## Table of minimum optical phonon frequency and lattice parameter a for crystals of space group Pmm2 that contain sulfur

Below are the minimum optical phonon frequency and lattice parameter a of 9 crystals of space group Pmm2 that contain sulfur. All values were calculated with PET-MAD-S 1.6, using UPET.

```
crystal,min. optical phonon at Γ (cm⁻¹),a (Å)
Zr2CdPbS6,-32.75,4.99
Mg3CdTe3S,36.79,4.43
Sn4Te2SeS,-114.01,4.31
Cd4SeS3,38.42,4.20
Zr2ZnPbS6,13.04,4.19
ZnPbSeS,43.09,4.11
GaCuSeS,74.00,3.78
AlCuSeS,84.39,3.75
ZnGeCS,132.20,3.34
```

Crystals with a larger lattice parameter a mostly have a lower minimum optical phonon frequency. Compare Zr2CdPbS6 with Sn4Te2SeS: the lattice parameter a is 4.99 Å and 4.31 Å, so Zr2CdPbS6 has the larger lattice parameter a. The minimum optical phonon frequency of Zr2CdPbS6 (-32.75 cm⁻¹) is nevertheless higher than that of Sn4Te2SeS (-114.01 cm⁻¹). The minimum optical phonon frequency ranges from -114.01 cm⁻¹ for Sn4Te2SeS to 132.20 cm⁻¹ for ZnGeCS. Negative values in the phonon table are to be read as imaginary frequencies. They indicate that this form of the structure is not stable.